The volume per atom and density given below for 14 crystals of three elements were obtained from PBE calculations performed with VASP. Unlike the other columns, the mean atomic mass is obtained from the formula alone and not from the calculations.

| crystal | structure | volume per atom (Å³) | mean atomic mass (u) | density (g/cm³) |
|---|---|---|---|---|
| PtSn2Te3 | P6/mmm | 30.7 | 135.88 | 7.359 |
| CsSnI3 | P4mm | 49.7 | 126.46 | 4.222 |
| Ga3In2As3 | P3m1 | 26.0 | 82.95 | 5.289 |
| HgPbH3 | P4/mmm | 16.0 | 82.16 | 8.511 |
| CuAuS3 | cubic perovskite | 18.9 | 71.34 | 6.261 |
| KTe2C4 | P6/mmm | 21.0 | 48.91 | 3.867 |
| ZrNb2N4 | P3m1 | 13.4 | 47.58 | 5.914 |
| ZrTiS3 | cubic perovskite | 19.6 | 47.05 | 3.997 |
| VCuSi3 | cubic perovskite | 17.1 | 39.75 | 3.862 |
| B2SbN | P6/mmm | 15.8 | 39.35 | 4.148 |
| SrTi2O4 | Cmcm | 11.6 | 35.34 | 5.050 |
| Mg3ZrN2 | C2/m | 16.3 | 32.03 | 3.270 |
| CaAlO4 | P4/mmm | 11.2 | 21.84 | 3.244 |
| SiBN | P-6m2 | 10.4 | 17.63 | 2.816 |

The density ranges from 2.816 g/cm³ for SiBN to 8.511 g/cm³ for HgPbH3. As a rule, though not in every case, the mean atomic mass is higher for crystals whose density is higher.

SrTi2O4 and KTe2C4 provide a counterexample. The density of SrTi2O4 is higher (5.050 g/cm³ against 3.867 g/cm³), but the mean atomic mass of SrTi2O4 is lower (35.34 u against 48.91 u). The lower density of KTe2C4 relative to SrTi2O4, despite its heavier atoms, follows from its larger volume per atom, 21.0 Å³ compared with 11.6 Å³. Since density is mean atomic mass over volume per atom, the extra volume more than offsets the additional mass. CuAuS3 and CsSnI3 also run counter to the trend: although the density of CuAuS3 is higher (6.261 g/cm³ compared with 4.222 g/cm³), its mean atomic mass, at 71.34 u, is lower than that of CsSnI3, at 126.46 u. That CsSnI3 is less dense than CuAuS3 in spite of its heavier atoms is explained by the room these atoms occupy: the volume per atom of CsSnI3 is 49.7 Å³, against 18.9 Å³. With density defined as mean atomic mass over volume per atom, this is sufficient to reverse the order. CsSnI3 (4.222 g/cm³) and B2SbN (4.148 g/cm³) differ little in density. Their mean atomic masses, 126.46 u and 39.35 u, are however clearly distinct. Calculations with PBE generally overestimate volumes slightly, which leads to densities somewhat below the measured ones.